We have now calculated the formation energies for 6 crystals of space group P3m1, using PBEsol in VASP 6.6.1, and the results are collected in the table. The mean atomic mass is given by the formula of each crystal and is not an output of the calculations.

| crystal | formation energy (eV/atom) | mean atomic mass (u) |
|---|---|---|
| Sc2GaInN4 | −0.9966 | 41.3 |
| TaSiGe2 | 0.6263 | 88.6 |
| Ge2SnC3 | 0.6554 | 50.0 |
| Ga4SbN3 | −0.3433 | 55.3 |
| Al2CuIr | −0.1484 | 77.4 |
| CoNiSi | −0.5386 | 48.6 |

Where the mean atomic mass is higher, the formation energy is usually higher too. Al2CuIr and Ge2SnC3 go against this. The mean atomic mass of Al2CuIr is higher (77.4 u versus 50.0 u), but its formation energy, −0.1484 eV/atom, is lower than the 0.6554 eV/atom of Ge2SnC3.